A table of Fermi velocity and c-axis product of resistivity and mean free path for crystals that contain rhodium

This table gives calculated values of Fermi velocity and c-axis product of resistivity and mean free path for 7 crystals that contain rhodium. The calculations were done with r2SCAN in the unnamed plane-wave code. Before these calculations, the crystal structures were relaxed with a different method, PBEsol. Unlike the other columns, the mean atomic mass is simply worked out from the formula of each crystal.

| crystal | mean atomic mass (u) | mean Fermi velocity (×10⁵ m/s) | c-axis product of resistivity and mean free path (×10⁻¹⁶ Ω m²) |
|---|---|---|---|
| Ti2CuRh (P4mm) | 65.55 | 2.76 | 13.4 |
| In2CuRh (P4/mmm) | 99.02 | 6.05 | 9.0 |
| TiAlCuRh (P4mm) | 60.33 | 3.46 | 13.1 |
| TiAlCoRh (P4mm) | 59.17 | 2.89 | 43.6 |
| Al2CuRh (P4/mmm) | 55.10 | 7.43 | 7.7 |
| TiAlRhIr (P4mm) | 92.49 | 3.29 | 37.9 |
| TiAlNiRh (P4mm) | 59.11 | 3.31 | 6.8 |

Of the crystals in the table, TiAlCoRh has the largest c-axis product of resistivity and mean free path, at 43.6 ×10⁻¹⁶ Ω m², and TiAlNiRh has the smallest, at 6.8 ×10⁻¹⁶ Ω m². As a rule, crystals with a larger c-axis product of resistivity and mean free path have a lower Fermi velocity, though there are exceptions.

Compare In2CuRh with TiAlNiRh. Although In2CuRh has the larger c-axis product of resistivity and mean free path of the two (9.0 ×10⁻¹⁶ Ω m² and 6.8 ×10⁻¹⁶ Ω m²), its Fermi velocity of 6.05 ×10⁵ m/s is higher than the 3.31 ×10⁵ m/s of TiAlNiRh. If we pick out the 4 crystals that contain copper, their average c-axis product of resistivity and mean free path is 10.8 ×10⁻¹⁶ Ω m². For the others, it is 29.4 ×10⁻¹⁶ Ω m².